### Crystals of two elements: mean nearest-neighbour distance, effective electron mass, minimum direct gap and density

The 13 crystals of two elements in this table are compared by mean nearest-neighbour distance, effective electron mass, minimum direct gap and density. The calculations used PBEsol and were run in the unnamed code.

\begin{tabular}{lrrrrr}
\hline
crystal & structure & mean nearest-neighbour distance (Å) & electron mass (mₑ) & minimum direct gap (eV) & density (g/cm³) \\
\hline
Li2S & antifluorite & 2.4487 & 0.392 & 4.2 & 1.69 \\
LiCl & rock salt & 2.5321 & 0.463 & 6.3 & 2.17 \\
Si13C & R3 & 2.1894 & 0.265 & 1.2 & 2.45 \\
GaCl2 & Pnna & 2.3317 & 0.935 & 3.4 & 2.94 \\
Si7Ge3 & R3m & 2.3680 & 0.261 & 1.1 & 3.32 \\
Ga2S3 & Cc & 2.2485 & 0.231 & 1.8 & 3.67 \\
CsF & rock salt & 2.9777 & 0.401 & 5.6 & 4.78 \\
Nb2O5 & Pmm2 & 1.9166 & 0.561 & 2.1 & 5.12 \\
I2O5 & P2\_1/c & 1.8373 & 0.767 & 2.7 & 5.25 \\
ZnO & P4\_2/mnm & 1.9370 & 0.150 & 0.7 & 5.48 \\
SnO2 & P2\_1/c & 1.9873 & 0.211 & 0.6 & 6.00 \\
SnC & P3m1 & 2.1780 & 0.086 & 0.8 & 6.81 \\
SnO2 & rutile & 2.0657 & 0.180 & 0.9 & 6.85 \\
\hline
\end{tabular}

The minimum direct gap is largest for LiCl (6.3 eV) and smallest for SnO2 (P2_1/c) (0.6 eV). Crystals with a larger minimum direct gap tend to have a larger effective electron mass.

Li2S and Nb2O5 run against this tendency. Although the minimum direct gap of Li2S is larger, 4.2 eV as against 2.1 eV, its effective electron mass (0.392 mₑ) is smaller than that of Nb2O5 (0.561 mₑ). Averaged over the 3 crystals that contain tin, the minimum direct gap is 0.8 eV, compared with 2.9 eV for the rest.